The density, formation energy and mean nearest-neighbour distance of 11 crystals of space group P-6 were calculated with PBEsol, using VASP, and are collected in the table. The mean atomic mass is not a calculated result. It follows from the formula.

```json
[
  {"crystal": "V3Al3P8", "mean atomic mass (u)": 34.40, "density (g/cm³)": 2.9, "formation energy (eV/atom)": -0.074, "mean nearest-neighbour distance (Å)": 2.308},
  {"crystal": "NbVC2", "mean atomic mass (u)": 41.97, "density (g/cm³)": 6.3, "formation energy (eV/atom)": -0.002, "mean nearest-neighbour distance (Å)": 2.035},
  {"crystal": "VMo2N3", "mean atomic mass (u)": 47.48, "density (g/cm³)": 7.8, "formation energy (eV/atom)": -0.711, "mean nearest-neighbour distance (Å)": 2.000},
  {"crystal": "Hf2Ti3CrN6", "mean atomic mass (u)": 53.05, "density (g/cm³)": 8.2, "formation energy (eV/atom)": -1.386, "mean nearest-neighbour distance (Å)": 2.028},
  {"crystal": "Ti2Ru2AsP", "mean atomic mass (u)": 67.30, "density (g/cm³)": 7.9, "formation energy (eV/atom)": -0.894, "mean nearest-neighbour distance (Å)": 2.445},
  {"crystal": "TaNb5P6", "mean atomic mass (u)": 69.28, "density (g/cm³)": 6.5, "formation energy (eV/atom)": -0.501, "mean nearest-neighbour distance (Å)": 2.425},
  {"crystal": "HfMoCN", "mean atomic mass (u)": 75.11, "density (g/cm³)": 10.7, "formation energy (eV/atom)": -0.731, "mean nearest-neighbour distance (Å)": 2.091},
  {"crystal": "Ta2NbN3", "mean atomic mass (u)": 82.80, "density (g/cm³)": 12.2, "formation energy (eV/atom)": -1.368, "mean nearest-neighbour distance (Å)": 2.074},
  {"crystal": "TaNbP2", "mean atomic mass (u)": 83.95, "density (g/cm³)": 7.9, "formation energy (eV/atom)": -0.455, "mean nearest-neighbour distance (Å)": 2.426},
  {"crystal": "Hf3Zn2Ga3Co", "mean atomic mass (u)": 103.81, "density (g/cm³)": 10.8, "formation energy (eV/atom)": -0.413, "mean nearest-neighbour distance (Å)": 2.541},
  {"crystal": "Ga2Pt6Ge", "mean atomic mass (u)": 153.62, "density (g/cm³)": 16.8, "formation energy (eV/atom)": -0.416, "mean nearest-neighbour distance (Å)": 2.491}
]
```

The extremes of mean nearest-neighbour distance are Hf3Zn2Ga3Co with 2.541 Å and VMo2N3 with 2.000 Å. The mean atomic mass and the mean nearest-neighbour distance tend to rise together.

Compare Hf2Ti3CrN6 with V3Al3P8: the mean atomic mass is 53.05 u and 34.40 u respectively, so Hf2Ti3CrN6 has the higher mean atomic mass, yet its mean nearest-neighbour distance is smaller (2.028 Å against 2.308 Å). The tendency also fails for Ta2NbN3 and Ti2Ru2AsP. Although Ta2NbN3 has the higher mean atomic mass of the two (82.80 u, against 67.30 u for Ti2Ru2AsP), its mean nearest-neighbour distance is smaller: 2.074 Å as opposed to 2.445 Å. Not every crystal here need be one that can be made, since some exist only on paper, and the calculations do not settle this.